Table of density of states near the Fermi level and maximum atomic spin moment for point defects in crystals that contain silicon

The table below lists the density of states near the Fermi level and maximum atomic spin moment of 18 point defects in crystals that contain silicon, calculated with r2SCAN in the unnamed code. All structures were relaxed with PBEsol before these calculations were carried out.

| crystal | crystal structure | defect | DOS within 0.4 eV of the Fermi level (states/eV per atom) | max. spin moment of an atom (μB) |
|---|---|---|---|---|
| CePd2Si2 | I4/mmm | Al-doped, −1.6% biaxial strain in the (001) plane, cell of 25 atoms | 1.0 | 0.664 |
| CeRu2Si2 | I4/mmm | 10% Ni | 0.9 | 0.724 |
| Co3Ru2Si5 | P4/mmm | Si vacancy (site 1 of 3), cell of 39 atoms | 0.3 | 0.970 |
| CrSi | P2_13 | H interstitial, cell of 33 atoms | 0.7 | 1.273 |
| W3MoSi8 | P2/m | Mn-doped, cell of 24 atoms | 0.1 | 1.342 |
| Ni4Si3Ge | Pm | Mn-doped, cell of 32 atoms | 0.3 | 1.411 |
| CrCo3Si4 | R3 | Co vacancy, cell of 31 atoms | 0.5 | 1.720 |
| ThCr2Si2 | I4/mmm | Th interstitial, cell of 26 atoms | 0.7 | 1.839 |
| WMoSi4 | C2/m | 25% Fe | 0.1 | 1.861 |
| Co3NiSi8 | Cmmm | Co-on-Si antisite (next to 2 Co and 2 Ni), cell of 24 atoms | 0.3 | 1.871 |
| MnSi | P2_13 | Si-on-Mn antisite, cell of 32 atoms | 0.5 | 1.970 |
| CoPt3Si2Ge2 | Pm | Co-on-Si antisite (6-fold site), cell of 32 atoms | 0.3 | 2.213 |
| Sr2Ni2SiGe | Pmm2 | 12.5% Fe | 0.7 | 2.526 |
| Ni2Pd2SiGe3 | Pm | 12.5% Mn, +3% biaxial strain in the (001) plane | 0.3 | 2.784 |
| Mn2GaCo4Si | R-3m | Mn vacancy, cell of 31 atoms | 0.6 | 2.967 |
| MnCo2Si | Heusler | In-doped, cell of 32 atoms | 0.3 | 3.116 |
| Mn3Ni2Si | Fd-3m | Ni vacancy, cell of 23 atoms | 0.4 | 3.656 |
| CsEuSi4 | Pmmm | Sn-doped, cell of 24 atoms | 1.0 | 6.706 |

Of all entries, Sn-doped CsEuSi4 has the largest maximum atomic spin moment, at 6.706 μB, while Al-doped CePd2Si2 has the smallest maximum atomic spin moment, at 0.664 μB. No clear relation between maximum atomic spin moment and density of states near the Fermi level is seen in this table. A pair with nearly identical maximum atomic spin moment is the Th interstitial in ThCr2Si2 and WMoSi4 with 25% Fe, at 1.839 μB and 1.861 μB. Their values of density of states near the Fermi level, 0.7 states/eV per atom and 0.1 states/eV per atom, are quite different.